The table below lists the surface energy and mean nearest-neighbour distance of 14 films that contain selenium, calculated with PET-OMAD-S in UPET.

```
crystal               crystal structure    film  surface energy (J/m²)  mean nearest-neighbour distance (Å)
PtTeSe(11-20)                      P3m1   5.9 Å                  0.832                                2.499
PdSeS(010)                       Pca2_1  11.4 Å                  0.812                                2.271
Ca2TeSe(11-20)                     R-3m   8.7 Å                  0.691                                2.883
SnPb4Te4Se(11-20)                   R3m   6.9 Å                  0.487                                2.904
Cd3SeS2(11-20)                    P-3m1   3.9 Å                  0.458                                2.496
Zn2SeS(010)                          Cm   9.7 Å                  0.440                                2.313
Zn3Se2S(11-20)                     P3m1   8.0 Å                  0.403                                2.332
ZnSe(10-10)                    wurtzite  10.3 Å                  0.351                                2.389
Zn3Cd3TeSe3S2(10-10)               P31m   6.3 Å                  0.344                                2.391
CdSe(001)                     rock salt   8.6 Å                  0.317                                2.766
Cd4Se3S(010)                         Cm  10.6 Å                  0.315                                2.548
Sn2TeSe(11-20)                     R-3m   8.7 Å                  0.298                                2.827
CuSe2(010)                         Pnnm  15.3 Å                  0.229                                2.409
Pb3SeS2(110)                     I4/mmm  11.9 Å                  0.199                                2.772
```

The highest surface energy in the table belongs to PtTeSe(11-20), at 0.832 J/m². The lowest belongs to Pb3SeS2(110), at 0.199 J/m². Within this set, the surface energy shows no evident dependence on the mean nearest-neighbour distance. Although the mean nearest-neighbour distance is almost identical for PtTeSe(11-20) and Cd3SeS2(11-20), at 2.499 Å and 2.496 Å, their surface energy differs markedly: 0.832 J/m² against 0.458 J/m².